**Shear modulus and Poisson's ratio of crystals of space group F222**

For 11 crystals of space group F222, the shear modulus and Poisson's ratio given here were computed at the PET-OMat-S level using UPET.

```json
[
  {"crystal": "TiTaSi4", "shear modulus (GPa)": 116, "Poisson's ratio": 0.21},
  {"crystal": "VMoSi2Ge2", "shear modulus (GPa)": 110, "Poisson's ratio": 0.23},
  {"crystal": "TiWSi4", "shear modulus (GPa)": 125, "Poisson's ratio": 0.22},
  {"crystal": "ZnCdBi4", "shear modulus (GPa)": 8, "Poisson's ratio": 0.37},
  {"crystal": "ZnCdSb4", "shear modulus (GPa)": 16, "Poisson's ratio": 0.28},
  {"crystal": "ZnCdP4", "shear modulus (GPa)": 29, "Poisson's ratio": 0.24},
  {"crystal": "TiTaSi2Ge2", "shear modulus (GPa)": 99, "Poisson's ratio": 0.22},
  {"crystal": "LaFePdGe2", "shear modulus (GPa)": 39, "Poisson's ratio": 0.30},
  {"crystal": "TiVSi4", "shear modulus (GPa)": 120, "Poisson's ratio": 0.20},
  {"crystal": "HfTiSi2Ge2", "shear modulus (GPa)": 84, "Poisson's ratio": 0.22},
  {"crystal": "TiNbGe4", "shear modulus (GPa)": 84, "Poisson's ratio": 0.23}
]
```

The highest Poisson's ratio in the table belongs to ZnCdBi4 (0.37), and the lowest to TiVSi4 (0.20). Taken as a whole, the entries with a higher shear modulus show a lower Poisson's ratio in most cases.

One departure concerns VMoSi2Ge2 and HfTiSi2Ge2. The shear modulus is 110 GPa for VMoSi2Ge2 and 84 GPa for HfTiSi2Ge2, while the Poisson's ratio is 0.23 and 0.22 respectively, so the Poisson's ratio of VMoSi2Ge2 is higher despite the higher shear modulus. Splitting the table by whether the crystals contain cadmium gives mean Poisson's ratios of 0.30 for those 3 and 0.23 for the rest.